Crystals that contain lithium compared by effective electron mass, effective hole mass and volume per atom

This table summarises the effective electron mass, effective hole mass and volume per atom of 19 crystals that contain lithium. The values are not measured but were calculated with HSE06 in VASP. The mean atomic mass given in the table is not a result of the calculations but follows directly from the formula.

```
crystal,structure,mean atomic mass (u),electron mass (mₑ),hole mass (mₑ),volume per atom (Å³)
Li2Se,Pn-3m,30.95,0.4,2.853,27.54
LiMg2GaS4,I-42m,31.69,0.3,0.720,21.42
LiPbBr3,cubic perovskite,90.77,0.6,0.157,41.24
LiInCd2Se4,I-42m,82.81,0.2,0.384,27.70
Li3NbO4,I-42m,22.22,2.3,1.991,11.37
LiTaSe3,R3c,84.96,0.5,0.559,21.91
LiGaS2,I-42d,35.20,0.3,0.603,19.99
Li2Ga2TeO3,C2,41.12,0.4,1.357,17.26
Li3NbTe3Se,R3m,71.94,1.3,1.065,34.99
Li3BiO4,I-42m,36.72,0.5,1.192,11.94
Li8GeSnO8,Amm2,20.83,0.6,1.454,10.00
Li2HgSiSe4,I-42m,69.80,0.2,1.550,23.97
KLiCdTe2,I-4m2,82.73,0.2,0.610,31.70
KLiHgTe2,I-4m2,100.37,0.1,0.297,31.46
LiTaO2,P6_3/mmc,54.97,1.7,0.625,9.44
Li2Ga2TeS3,C2,47.14,0.3,0.612,22.17
Li2Ga2TeSe3,C2,64.73,0.3,0.456,24.89
LiMg2AlSe4,I-42m,49.80,0.2,0.671,24.77
LiAlCd2Te4,I-42m,96.14,0.2,0.348,32.64
```

The effective hole mass ranges from 0.157 mₑ for LiPbBr3 to 2.853 mₑ for Li2Se. As a rule, though with some exceptions, the crystals with a larger effective hole mass are those with a lower mean atomic mass. One departure concerns Li2HgSiSe4 and LiGaS2. With an effective hole mass of 1.550 mₑ, Li2HgSiSe4 exceeds LiGaS2 (0.603 mₑ), while its mean atomic mass, at 69.80 u, is higher than that of LiGaS2, at 35.20 u.

Whether all of these crystals can actually be made is not something calculations of this kind reveal, and several exist only on paper.